### Calculated change in volume per atom and distance to the site's neighbours, point defects in crystals that contain nitrogen

Runs in the chgnet package with CHGNet 0.3.0 gave the change in volume per atom and distance to the site's neighbours of the 14 point defects in crystals that contain nitrogen listed in the table.

| crystal | crystal structure | defect | change in volume (%) | mean distance to neighbours (Å) |
|---|---|---|---|---|
| Fe8CN | Fm-3m | 6.25% Ni | -0.9 | 1.8845 |
| Fe3N | P6_322 | 25% C | 0.2 | 1.9074 |
| GaAl3N4 | P-43m | 6.25% C | 1.3 | 1.9502 |
| AlGaAsN | P3m1 | 25% C | -7.7 | 1.9880 |
| GaAlN2 | P3m1 | 5.56% O, +0.5% biaxial strain in the (0001) plane | 0.2 | 2.0091 |
| Mg4Si2GeSnN8 | P1 | Sb-doped, cell of 32 atoms | 3.7 | 2.0199 |
| Al5GaN6 | Cm | 10% Sn | 3.9 | 2.0823 |
| GaIn2N3 | P3m1 | Sn-doped, cell of 24 atoms | 0.0 | 2.0932 |
| ZnSiN2 | Cm | 12.5% Au, +3% biaxial strain in the (11-20) plane | 0.2 | 2.1837 |
| TiN | rock salt | 6.25% Pd | 1.0 | 2.2404 |
| ScInN2 | R-3m | 25% Ti, +1.6% biaxial strain in the (0001) plane | -3.2 | 2.2413 |
| InN | wurtzite | 12.5% Cd | 0.4 | 2.2499 |
| Y2Sc3N5 | Immm | 20% C | 1.9 | 2.4014 |
| Al3GaP2N2 | Pm | Se-doped, cell of 32 atoms | 0.7 | 2.5586 |

No clear tendency linked the distance to the site's neighbours to the change in volume per atom among these crystals. At the top of the range for distance to the site's neighbours stood Se-doped Al3GaP2N2 with 2.5586 Å, and at the bottom stood Fe8CN with 6.25% Ni with 1.8845 Å.